Calculated Fermi velocity, volume per atom and density of crystals of the CsCl type

The Fermi velocity, volume per atom and density given here for 12 crystals of the CsCl type were obtained by calculation, with MS2 as the method and VASP 6.6.1 as the code.

```json
[
  {"crystal": "MnSi", "mean Fermi velocity (×10⁵ m/s)": 3.89, "volume per atom (Å³)": 10.6, "density (g/cm³)": 6.524},
  {"crystal": "VMn", "mean Fermi velocity (×10⁵ m/s)": 6.28, "volume per atom (Å³)": 11.6, "density (g/cm³)": 7.557},
  {"crystal": "BeAu", "mean Fermi velocity (×10⁵ m/s)": 13.34, "volume per atom (Å³)": 12.5, "density (g/cm³)": 13.697},
  {"crystal": "MnAl", "mean Fermi velocity (×10⁵ m/s)": 3.35, "volume per atom (Å³)": 12.5, "density (g/cm³)": 5.447},
  {"crystal": "AlRh", "mean Fermi velocity (×10⁵ m/s)": 5.97, "volume per atom (Å³)": 13.1, "density (g/cm³)": 8.209},
  {"crystal": "AlIr", "mean Fermi velocity (×10⁵ m/s)": 4.77, "volume per atom (Å³)": 13.3, "density (g/cm³)": 13.673},
  {"crystal": "FePd", "mean Fermi velocity (×10⁵ m/s)": 3.60, "volume per atom (Å³)": 13.7, "density (g/cm³)": 9.819},
  {"crystal": "TiCu", "mean Fermi velocity (×10⁵ m/s)": 3.89, "volume per atom (Å³)": 14.2, "density (g/cm³)": 6.537},
  {"crystal": "AlPt", "mean Fermi velocity (×10⁵ m/s)": 10.16, "volume per atom (Å³)": 14.3, "density (g/cm³)": 12.922},
  {"crystal": "TiSi", "mean Fermi velocity (×10⁵ m/s)": 2.59, "volume per atom (Å³)": 14.9, "density (g/cm³)": 4.246},
  {"crystal": "NbMo", "mean Fermi velocity (×10⁵ m/s)": 8.41, "volume per atom (Å³)": 16.7, "density (g/cm³)": 9.391},
  {"crystal": "TiAg", "mean Fermi velocity (×10⁵ m/s)": 3.63, "volume per atom (Å³)": 17.3, "density (g/cm³)": 7.494}
]
```

Among all entries, TiAg shows the largest volume per atom and MnSi the smallest volume per atom, with values of 17.3 Å³ and 10.6 Å³ respectively. Within this set of crystals, the volume per atom does not depend on the Fermi velocity in any evident manner. With Fermi velocity values of 3.60 ×10⁵ m/s and 3.63 ×10⁵ m/s, FePd and TiAg are close in this respect, but their volume per atom values of 13.7 Å³ and 17.3 Å³ set them clearly apart. The 3 crystals that contain manganese have a mean volume per atom of 11.6 Å³, while the remaining crystals average 14.4 Å³.